**Calculated minimum optical phonon frequency, volume per atom and band gap of crystals of space group R-3m that contain nitrogen**

For 6 crystals of space group R-3m that contain nitrogen, the table gives the minimum optical phonon frequency, volume per atom and band gap. These are calculated values, obtained with r2SCAN in VASP.

| crystal | min. optical phonon at Γ (cm⁻¹) | volume per atom (Å³) | band gap (eV) |
|---|---|---|---|
| CdCN2 | 197.2 | 13.3 | 2.8 |
| Sc2Al2InN5 | 114.3 | 10.4 | 1.8 |
| GaN | 127.3 | 12.0 | 1.1 |
| SrZrN2 | 83.2 | 14.6 | 0.6 |
| CdGeN2 | 84.1 | 16.4 | 0.0 |
| GaSbN2 | -245.6 | 12.4 | 0.0 |

As a rule, the minimum optical phonon frequency is higher where the band gap is larger, with some exceptions. Compare Sc2Al2InN5 and GaN. The band gap is larger for Sc2Al2InN5 (1.8 eV against 1.1 eV), but the minimum optical phonon frequency of Sc2Al2InN5 is lower (114.3 cm⁻¹ against 127.3 cm⁻¹), contrary to the trend. Negative values in the frequency table below are how imaginary phonon frequencies are listed. Where one appears, the structure is not stable as given.